Calculated formation energy and lattice parameter a for crystals of space group P422

The table lists formation energy and lattice parameter a for 11 crystals of space group P422, calculated with PBEsol in Quantum ESPRESSO. Mean atomic masses are listed for reference. They follow from the formula alone.

| crystal | formation energy (eV/atom) | mean atomic mass (u) | a (Å) |
|---|---|---|---|
| TiWTe8 | -0.20 | 125.25 | 6.43 |
| TaNbSe8 | -0.57 | 90.56 | 5.89 |
| CsK3Ag4F12 | -1.85 | 45.48 | 6.14 |
| ZrHfTi2O8 | -3.35 | 41.12 | 5.05 |
| HfNbGe2O8 | -2.37 | 45.39 | 5.07 |
| TaNbTe8 | -0.29 | 129.47 | 6.51 |
| LiAuRh2Pb8 | -0.10 | 172.28 | 6.88 |
| HfTi2NbO8 | -3.07 | 41.26 | 5.01 |
| In8NiCuAg2 | -0.05 | 104.71 | 6.66 |
| Cs3KAg4F12 | -1.87 | 54.86 | 6.24 |
| Nb8Ni2SiSn | -0.20 | 83.95 | 6.25 |

In most pairs, the crystal with the larger lattice parameter a also has the higher formation energy. Cs3KAg4F12 and TaNbSe8 go against this. The lattice parameter a is 6.24 Å for Cs3KAg4F12 and 5.89 Å for TaNbSe8, while the formation energy is -1.87 eV/atom for Cs3KAg4F12 and -0.57 eV/atom for TaNbSe8, so Cs3KAg4F12 has the lower formation energy despite its larger lattice parameter a. No crystal here exceeds the lattice parameter a of LiAuRh2Pb8, which is 6.88 Å, and none falls below that of HfTi2NbO8, which is 5.01 Å.